**Table of densities of states near the Fermi level for crystals that contain selenium**

This table covers 9 crystals that contain selenium. Their densities of states near the Fermi level were calculated with vdW-DF-cx using Quantum ESPRESSO. Structural relaxation preceded these calculations and was done with PBE+D3(BJ). The column of mean atomic masses is taken from the formulas and not from the calculations.

| crystal | structure | DOS within 0.2 eV of the Fermi level (states/eV per atom) | mean atomic mass (u) |
|---|---|---|---|
| PtSe2 | CdI2 type | 0.25 | 117.67 |
| Pt2TeSe2S | P3m1 | 0.27 | 117.96 |
| TaMoSeS3 | P3m1 | 0.41 | 75.34 |
| ZrTaSe4 | P-3m1 | 0.43 | 98.01 |
| TaMoSe2S2 | P3m1 | 0.44 | 83.16 |
| NbMoSe2S2 | P3m1 | 0.47 | 68.49 |
| ReSeS | R3m | 0.68 | 99.08 |
| NbSeS | P-3m1 | 0.89 | 67.98 |
| NbSeS | R3m | 0.89 | 67.98 |

Split by whether they contain niobium, the crystals give mean densities of states near the Fermi level of 0.75 states/eV per atom for the 3 that do and 0.41 states/eV per atom for the others. Crystals with a higher density of states near the Fermi level tend to have a lower mean atomic mass. Compared with TaMoSeS3, ReSeS has a higher density of states near the Fermi level, 0.68 states/eV per atom against 0.41 states/eV per atom. Even so, its mean atomic mass of 99.08 u is higher than that of TaMoSeS3, 75.34 u. As with all calculations of this kind, the results do not show whether each crystal can be made, and some exist only on paper.